The table lists shear modulus, bulk modulus, formation energy and mean nearest-neighbour distance for 11 crystals of space group P1. All values were calculated with PET-OMat-S+D3(BJ) in UPET.

```
crystal        shear modulus (GPa)  bulk modulus (GPa)  formation energy (eV/atom)  mean nearest-neighbour distance (Å)
YTaBr7Cl                      5.02                  11                       -1.60                                2.535
TaNbBr5Cl3                    7.96                  15                       -1.31                                2.480
Ga4Te5Se                     17.98                  29                       -0.32                                2.552
BiSb5Te3Se4S2                17.19                  34                       -0.22                                2.804
Bi6Sb2Te10SeS                17.39                  34                       -0.22                                2.984
Mg5Zn3Te2Se6                 16.37                  49                       -0.90                                2.516
Mg3Zn5Te2Se6                 19.30                  52                       -0.76                                2.501
ZnCd4HgSe5S                  15.40                  52                       -0.52                                2.544
TaNbSb2                      65.32                 143                       -0.08                                2.773
ScAlGa2In2N6                 72.14                 154                       -0.75                                1.974
MgZnIn2Si2N6                 85.41                 161                       -0.75                                1.854
```

Crystals with a higher formation energy mostly have a larger mean nearest-neighbour distance as well. MgZnIn2Si2N6 and YTaBr7Cl go against this. MgZnIn2Si2N6 has the higher formation energy (-0.75 eV/atom against -1.60 eV/atom), yet its mean nearest-neighbour distance is smaller: 1.854 Å against 2.535 Å. Bi6Sb2Te10SeS has the largest mean nearest-neighbour distance in the table, 2.984 Å. MgZnIn2Si2N6 has the smallest, 1.854 Å.